This table collects calculated density, volume per atom and band gap for 10 crystals of space group R-3m, obtained with MS2 in VASP. The column for mean atomic mass is derived from the formula alone.

<table>
<tr><th>crystal</th><th>mean atomic mass (u)</th><th>density (g/cm³)</th><th>volume per atom (Å³)</th><th>band gap (eV)</th></tr>
<tr><td>LiAlO2</td><td>16.48</td><td>3.457</td><td>7.9</td><td>7.116</td></tr>
<tr><td>CuBiF4</td><td>58.09</td><td>6.936</td><td>13.9</td><td>0.837</td></tr>
<tr><td>CuBiBr4</td><td>98.69</td><td>5.793</td><td>28.3</td><td>0.773</td></tr>
<tr><td>CuBiCl4</td><td>69.05</td><td>4.811</td><td>23.8</td><td>0.738</td></tr>
<tr><td>CaAs2C</td><td>50.48</td><td>2.775</td><td>30.2</td><td>0.714</td></tr>
<tr><td>Sb</td><td>121.76</td><td>6.898</td><td>29.3</td><td>0.000</td></tr>
<tr><td>Sn4As3</td><td>99.94</td><td>6.812</td><td>24.4</td><td>0.000</td></tr>
<tr><td>Ag</td><td>107.87</td><td>10.626</td><td>16.9</td><td>0.000</td></tr>
<tr><td>Ta2WB6</td><td>67.84</td><td>12.562</td><td>9.0</td><td>0.000</td></tr>
<tr><td>Tl4As3</td><td>148.90</td><td>9.786</td><td>25.3</td><td>0.000</td></tr>
</table>

The mean atomic mass generally runs against the band gap: a larger band gap mostly comes with a lower mean atomic mass. Compare CuBiBr4 and CaAs2C: the band gap is 0.773 eV for CuBiBr4 and 0.714 eV for CaAs2C, yet the mean atomic mass of CuBiBr4, 98.69 u, is higher than that of CaAs2C, 50.48 u.